### Computed surface energy and density of states near the Fermi level for a set of films with (100) faces that contain palladium

For 19 films with (100) faces that contain palladium, the surface energy and density of states near the Fermi level were calculated with PBEsol. The program used was VASP. The table below shows the results.

```
crystal          crystal structure    film  surface energy (J/m²)  DOS within 0.2 eV of the Fermi level (states/eV per atom)
Ni4Pd(100)                    C2/m   3.6 Å                   2.33                                                        2.0
Ni3Pd(100)                    Pmmn   8.3 Å                   1.98                                                        2.0
Ni5Pd(100)                    C2/m   3.8 Å                   2.47                                                        1.8
AgPd3(100)                  I4/mmm   3.9 Å                   1.68                                                        1.5
Co6Pd(100)                    C2/m   3.9 Å                   2.97                                                        1.4
Co4Pd3(100)                   C2/m   5.2 Å                   2.26                                                        1.3
FeCo2Pd2(100)                 C2/m  10.9 Å                   2.34                                                        1.0
Hf2Pd(100)                  I4/mmm   4.9 Å                   2.29                                                        1.0
NbPd3(100)                  I4/mmm   7.8 Å                   2.41                                                        0.9
LaAl2Pd2(100)               P4/nmm   4.4 Å                   1.31                                                        0.7
InNiPdSb(100)               Pmn2_1   3.6 Å                   0.97                                                        0.7
Sr2AlPd2(100)                 Fdd2   5.1 Å                   0.95                                                        0.6
NiPd2RuGe2(100)             P4/nmm   5.5 Å                   1.59                                                        0.6
BaPd2As2(100)               I4/mmm   4.5 Å                   0.71                                                        0.5
Pd2TeSe3(100)                 P2_1  19.0 Å                   0.37                                                        0.5
NiPdGe2(100)                Pmn2_1   5.3 Å                   1.40                                                        0.4
NiPdSiGe(100)               Pmn2_1   8.3 Å                   1.58                                                        0.4
PdGe(100)                     Pnma  11.4 Å                   1.57                                                        0.4
Ag2Pd(100)                    C2/m   9.2 Å                   1.21                                                        0.3
```

If we take the 4 crystals that contain germanium, their average density of states near the Fermi level is 0.5 states/eV per atom. The remaining crystals average 1.1 states/eV per atom. The table shows a tendency for the surface energy to increase with the density of states near the Fermi level. Some crystals do not fit this tendency. Ni3Pd(100) and NbPd3(100) do not follow this tendency. Ni3Pd(100) has the higher density of states near the Fermi level (2.0 states/eV per atom against 0.9 states/eV per atom), but its surface energy is lower (1.98 J/m² against 2.41 J/m²).